Densities of states near the Fermi level of crystals that contain aluminium

I ran HSE06 calculations in VASP for 8 crystals that contain aluminium. The table gives their densities of states near the Fermi level. The mean atomic mass was not calculated. It is read off from the formula of each crystal.

| crystal | structure | mean atomic mass (u) | DOS within 0.2 eV of the Fermi level (states/eV per atom) |
|---|---|---|---|
| NbAl3 | I4/mmm | 43.5 | 0.073 |
| Al3Pt2 | P-3m1 | 94.2 | 0.152 |
| AlB2 | P6/mmm | 16.2 | 0.106 |
| Al2Ir | antifluorite | 82.1 | 0.357 |
| Li2AlPd | F-43m | 36.8 | 0.308 |
| Al2Pt | antifluorite | 83.0 | 0.327 |
| Al2Co | antifluorite | 37.6 | 0.470 |
| Al2Cu | I4/mcm | 39.2 | 0.266 |

The density of states near the Fermi level ranges from 0.073 states/eV per atom for NbAl3 to 0.470 states/eV per atom for Al2Co. I see no clear relation between mean atomic mass and density of states near the Fermi level in this table.